## Table of crystals that contain phosphorus with their computed elastic constants C13

For 16 crystals that contain phosphorus we calculated the elastic constants C13 with r2SCAN in VASP, and the table collects the results. The column with the mean atomic mass needs no calculation at all. You can read it off the formula.

| crystal | C13 (GPa) | mean atomic mass (u) |
|---|---|---|
| K5Sr2P3 (I4/mmm) | 11.86 | 46 |
| K5Ca2P3 (I4/mmm) | 12.77 | 37 |
| Ga3SbAsP (P3m1) | 31.30 | 73 |
| Ga3SbP2 (P3m1) | 33.30 | 65 |
| CuPbPF (P4/mmm) | 34.45 | 80 |
| Al3GaAs3P (R3m) | 38.22 | 51 |
| AlIn2P3 (P3m1) | 39.35 | 58 |
| GaIn2Sb2P (I-4m2) | 40.64 | 96 |
| GaBP2 (R3m) | 49.88 | 36 |
| AlBP2 (R3m) | 50.48 | 25 |
| Al4SbAs2P (P-42m) | 53.45 | 51 |
| B2PN (P3m1) | 54.45 | 17 |
| GaBP2 (P-4m2) | 69.66 | 36 |
| GaB2PN2 (I-4m2) | 132.29 | 25 |
| Ta2NbP3 (P-3m1) | 142.09 | 91 |
| TaP (WC type) | 159.33 | 106 |

If you scan the elastic constant C13 column, the top value belongs to TaP with 159.33 GPa and the bottom value to K5Sr2P3 with 11.86 GPa. Sorting by mean atomic mass tells you little about the elastic constant C13. The two don't follow each other in any obvious way in this set.